**Table of formation energy and band gap for crystals that contain oxygen**

This page collects 11 crystals that contain oxygen together with their formation energy and band gap, which we calculated with PBEsol using SIESTA 5.4.2.

```
crystal    structure  formation energy (eV/atom)  band gap (eV)
SiO2          I4/mmm                     -2.6603            6.1
TaPO5         P4/nmm                     -2.5886            3.5
NbPO5         P4/nmm                     -2.4860            3.1
AlGaO3          Pnma                     -2.4543            2.7
ScIn3O6          R32                     -2.1565            2.1
Ca3TiNiO6       R-3c                     -2.7954            0.9
CdPdO2          Pmna                     -0.8126            0.8
TiFeO3           R3c                     -2.3377            0.0
Cd2CuGeO4         Cm                     -0.9038            0.0
VGeO4           Cmmm                     -2.0754            0.0
AlGaCO           R3m                     -0.8537            0.0
```

On the whole, the formation energy runs against the band gap: where the band gap is larger, the formation energy tends to be lower. NbPO5 and Ca3TiNiO6 break the pattern: NbPO5 has the larger band gap of the two (3.1 eV versus 0.9 eV), and still its formation energy (-2.4860 eV/atom) is higher than that of Ca3TiNiO6 (-2.7954 eV/atom). The highest formation energy in the table belongs to CdPdO2 (-0.8126 eV/atom), and the lowest to Ca3TiNiO6 (-2.7954 eV/atom).

Not every crystal here is necessarily one that can be made. Calculations of this kind do not settle that question, and some entries exist only on paper.